For 11 crystals that contain cobalt we collect here the density and volume per atom, obtained from calculations with PET-OMAD-S in UPET 0.3.1.

```
crystal                density (g/cm³)  volume per atom (Å³)
TaCo3 (R-3m)                    12.886                11.525
CoNiCuMo (I-4m2)                 9.896                11.626
CoWP (Pnma)                     12.749                11.885
TiCoCu2 (P4mm)                   8.020                12.107
Al2CoRu (Heusler)                7.267                12.223
FeCoAs2 (Pmn2_1)                 8.519                12.895
CoNiMoSi3 (R3m)                  6.182                13.334
Sc4Co7Ge6 (Im-3m)                7.376                13.615
TiCoAs (half-Heusler)            7.088                14.190
Sc3Co2Si3 (Cmcm)                 4.618                15.146
Nb4CoSi (P4/mcc)                 8.130                15.613
```

As a rule, crystals with a larger volume per atom tend to have a lower density, though the tendency is not strict. The tendency breaks down for Nb4CoSi and CoNiMoSi3: Nb4CoSi has the larger volume per atom of the two (15.613 Å³ against 13.334 Å³), yet its density (8.130 g/cm³) is higher than that of CoNiMoSi3 (6.182 g/cm³). The atoms of Nb4CoSi take up more room than those of CoNiMoSi3, yet Nb4CoSi is the denser crystal. This is because its atoms are heavier on average: 76 u for Nb4CoSi against 50 u for CoNiMoSi3. Another case is FeCoAs2 compared with TiCoCu2. Although FeCoAs2 has a larger volume per atom (12.895 Å³ versus 12.107 Å³), its density (8.519 g/cm³) is higher than that of TiCoCu2 (8.020 g/cm³). Why is FeCoAs2 denser than TiCoCu2 when its volume per atom is larger? Its atoms are heavier on average, 66 u against 58 u, and since density is mass over volume, that settles it. Of the crystals in the table, Nb4CoSi has the largest volume per atom, at 15.613 Å³, and TaCo3 the smallest, at 11.525 Å³. If we separate out the 3 crystals that contain silicon, their mean volume per atom comes to 14.698 Å³, while the rest average 12.508 Å³.